Below are 15 crystals of two elements. For each, the table gives formation energy and minimum direct gap as calculated with LDA in Quantum ESPRESSO.

| crystal | formation energy (eV/atom) | minimum direct gap (eV) |
|---|---|---|
| BN (zinc blende) | -1.612 | 8.9 |
| SiO2 (I4_1/amd) | -3.069 | 7.2 |
| RbF (rock salt) | -2.858 | 5.9 |
| BN (Fmm2) | -1.530 | 4.4 |
| Al2O3 (R3m) | -3.316 | 4.3 |
| BN (P6_3/mmc) | -1.549 | 3.5 |
| SrO (rock salt) | -3.108 | 3.2 |
| SrO (P6_3/mmc) | -3.016 | 2.6 |
| SrS (rock salt) | -2.331 | 2.6 |
| SnO2 (I4_1/amd) | -1.919 | 2.1 |
| GaN (zinc blende) | -0.785 | 1.9 |
| Si9Ge (R3m) | 0.007 | 1.4 |
| Os2Ge3 (P-4c2) | -0.099 | 0.8 |
| Si11Ge (C2) | 0.002 | 0.5 |
| SiGe9 (R3m) | 0.008 | 0.2 |

- There is a tendency here. Crystals with a higher formation energy usually have a smaller minimum direct gap.
- Compare BN (zinc blende) with SrO (rock salt). BN (zinc blende) has the higher formation energy (-1.612 eV/atom against -3.108 eV/atom), but its minimum direct gap is larger (8.9 eV against 3.2 eV).
- Similar formation energy does not mean similar minimum direct gap here. SiO2 and SrO (P6_3/mmc) have -3.069 eV/atom and -3.016 eV/atom, but 7.2 eV and 2.6 eV.